Crystals that contain oxygen: minimum optical phonon frequency and band gap

Below are 8 crystals that contain oxygen. For each one the table gives the minimum optical phonon frequency and band gap, as calculated with PBEsol in VASP 6.6.1.

```
crystal             structure  min. optical phonon at Γ (cm⁻¹)  band gap (eV)
SiGeO4               P2_12_12                           233.96           3.33
Cs2Al2Sb2O7             P-3m1                            37.97           3.55
Na6Te2ClO8F             Fm-3m                            65.45           2.81
NbSnO3       cubic perovskite                           −79.29           0.00
ZrHfGe2O8               P-4m2                            57.20           3.05
NbCu3S2O2                Cmm2                          −107.65           1.21
CdCu3O4                 Pm-3m                            83.39           0.00
Si2GeSnO8                Cmm2                           164.64           2.39
```

In this table, band gap and minimum optical phonon frequency show no clear relation to each other. Of the crystals listed, 3 contain germanium. Their mean band gap is 2.92 eV, while the others have a mean of 1.51 eV. Calculated with PBEsol, band gaps are usually somewhat smaller than in measurements. Any negative entry among the phonon frequencies below marks an imaginary frequency, which tells us this form of the structure is not stable.